I computed band gaps for 10 crystals of space group P2 that contain oxygen with r2SCAN+rVV10, using VASP. The results are in the table. The geometries come from an earlier PBEsol relaxation. The mean atomic mass column comes straight from the formula.

| crystal | band gap (eV) | mean atomic mass (u) |
|---|---|---|
| SiCO4 | 7.2 | 17.3 |
| ZrHfSiO6 | 5.0 | 43.8 |
| YScTa2O8 | 4.7 | 52.0 |
| YScTaNbO8 | 4.1 | 44.6 |
| HfSiSnO6 | 4.0 | 46.8 |
| YScNb2O8 | 3.8 | 37.3 |
| HfTi3O8 | 3.2 | 37.5 |
| TiGe3O8 | 3.1 | 32.8 |
| ZrSiPbO6 | 2.7 | 46.9 |
| Ti3GeO8 | 2.6 | 28.7 |

Sorting by mean atomic mass gives no clear order in the band gap. The band gap ranges from 2.6 eV for Ti3GeO8 to 7.2 eV for SiCO4.